Computed values: work function, density of states near the Fermi level and surface energy of films that contain nickel

The table lists 10 films that contain nickel with their work function, density of states near the Fermi level and surface energy. All values were calculated with LDA in CP2K.

```
crystal         crystal structure    film  work function (eV)  DOS within 0.2 eV of the Fermi level (states/eV per atom)  surface energy (J/m²)
NiTeSe(11-20)                P3m1   5.6 Å               5.038                                                       0.75                   0.86
NiS(11-20)                    R3m  18.8 Å               5.217                                                       0.43                   1.04
CoNi3Si2(010)              P2_1/m   7.3 Å               5.123                                                       0.67                   2.73
CoNiMo2(110)                 Pmmm   6.5 Å               5.382                                                       1.26                   3.07
TlNi2S2(101)               I4/mmm   3.6 Å               4.738                                                       0.63                   0.64
TiNiSi4(11-20)               R-3m   3.6 Å               4.416                                                       0.49                   1.79
NiGe(100)                    Pnma  10.5 Å               4.636                                                       0.43                   2.26
La2Ni2I(11-20)              P-6m2   6.1 Å               3.330                                                       1.02                   1.14
CoNiSi4(100)                 Pmmn   7.5 Å               5.181                                                       0.40                   1.90
Ni2B(100)                  I4/mcm   9.8 Å               4.549                                                       0.70                   3.41
```

Of all the crystals here, Ni2B(100) has the highest surface energy: 3.41 J/m². At the other end sits TlNi2S2(101), with 0.64 J/m². There is no clear link between surface energy and density of states near the Fermi level in this table. Split the table in two. The 3 crystals that contain cobalt have a mean surface energy of 2.57 J/m². The others have a mean of 1.59 J/m².